**Crystals of space group P6_3mc: formation energy and mean nearest-neighbour distance**

Calculations with PET-OMAD-S in UPET gave the formation energy and mean nearest-neighbour distance of 11 crystals of space group P6_3mc, which are listed in the table. The mean atomic mass in the table was not a result of the calculations but followed from the formula.

| crystal | formation energy (eV/atom) | mean atomic mass (u) | mean nearest-neighbour distance (Å) |
|---|---|---|---|
| MgHgSe2 | -0.70 | 96 | 2.598 |
| YAgSn | -0.68 | 105 | 2.855 |
| LaAuGe | -0.93 | 136 | 2.780 |
| ZrC | -0.24 | 52 | 2.212 |
| WN | -0.39 | 99 | 2.168 |
| K5AuAsP | -0.40 | 62 | 2.934 |
| LiZnSb | -0.38 | 65 | 2.704 |
| Ga3As2P | -0.33 | 65 | 2.402 |
| MgCdSe2 | -0.89 | 74 | 2.590 |
| CsSnP | -0.36 | 94 | 2.897 |
| ScAuGe | -0.80 | 105 | 2.658 |

Where the formation energy was higher, the mean atomic mass was mostly lower. Not every pair followed it. YAgSn had a higher formation energy than MgCdSe2 (-0.68 eV/atom against -0.89 eV/atom), but a mean atomic mass of 105 u, which was higher than the 74 u of MgCdSe2.